# Crystals of space group I-4m2 compared by net spin moment per atom, formation energy, density and volume per atom

The table below lists the net spin moment per atom, formation energy, density and volume per atom of 12 crystals of space group I-4m2, all calculated with PBEsol in VASP 6.6.1.

```
crystal      net moment per atom (μB)  formation energy (eV/atom)  density (g/cm³)  volume per atom (Å³)
Cu2PtRh                           0.1                        0.01            13.59                 12.98
BaCoPtAs2                         0.2                       -0.63             8.75                 20.55
FePdB2                            0.2                       -0.22             8.54                  8.93
LaCoNiGe2                         0.3                       -0.67             7.94                 16.80
LaCoCuGe2                         0.2                       -0.56             7.86                 17.18
CoNi2Ru3Si3                       0.2                        0.01             7.72                 13.48
TiTaO4                            0.1                       -2.94             6.63                 12.22
SrMnCuAs2                         0.7                       -0.55             6.13                 19.29
ErVO4                             0.5                       -2.67             6.00                 13.03
MgCo4O5                           1.0                       -1.07             5.18                 10.91
Li2CoNiO4                         0.1                       -1.41             5.09                  7.97
LaEuVPO8                          0.5                       -2.96             5.00                 13.85
```

At the top end for density is Cu2PtRh with 13.59 g/cm³. At the bottom is LaEuVPO8 with 5.00 g/cm³. There is a general tendency for the density to be higher where the formation energy is higher, with some exceptions. CoNi2Ru3Si3 and BaCoPtAs2 go against it. The formation energy of CoNi2Ru3Si3 is higher than that of BaCoPtAs2 (0.01 eV/atom and -0.63 eV/atom), but the density of CoNi2Ru3Si3 is lower: 7.72 g/cm³ compared with 8.75 g/cm³. The same thing happens with SrMnCuAs2 and LaCoNiGe2. The formation energy of SrMnCuAs2 is higher than that of LaCoNiGe2 (-0.55 eV/atom vs. -0.67 eV/atom), yet its density is lower (6.13 g/cm³ vs. 7.94 g/cm³). Split the table by whether the crystals contain oxygen: the 5 that do average 5.58 g/cm³ in density, the others 8.65 g/cm³.